For each of 9 crystals that contain copper, the Debye temperature, Young's modulus and c-axis Drude plasma energy were calculated with PBEsol, using the unnamed plane-wave code, and are entered in the table.

```
crystal    structure  elastic Debye temperature (K)  Young's modulus (GPa)  c-axis Drude plasma energy (eV)
NbAlCuRh        P4mm                          454.9                  238.8                            4.016
ZrAlCuAg        P4mm                          315.5                  114.0                            5.104
Al4CuRh         I422                          368.5                  101.8                            5.328
Al3CuAg         P3m1                          315.9                   80.6                            5.655
CuIr2W        P4/mmm                          376.6                  362.9                            6.109
Al3NiCu2       P-3m1                          467.0                  164.7                            6.305
SrCuAgGe2      I-4m2                          293.6                  100.3                            6.747
AlCu            R-3m                          400.2                  121.4                            7.428
AlCu2Pt        I-4m2                          324.6                  157.8                            8.322
```

Of all entries, AlCu2Pt shows the highest c-axis Drude plasma energy (8.322 eV) and NbAlCuRh the lowest (4.016 eV). Sorting by Debye temperature does not put the c-axis Drude plasma energy in any recognisable order. Bear in mind that some of these crystals exist only on paper. Calculations like these do not show whether they can be made.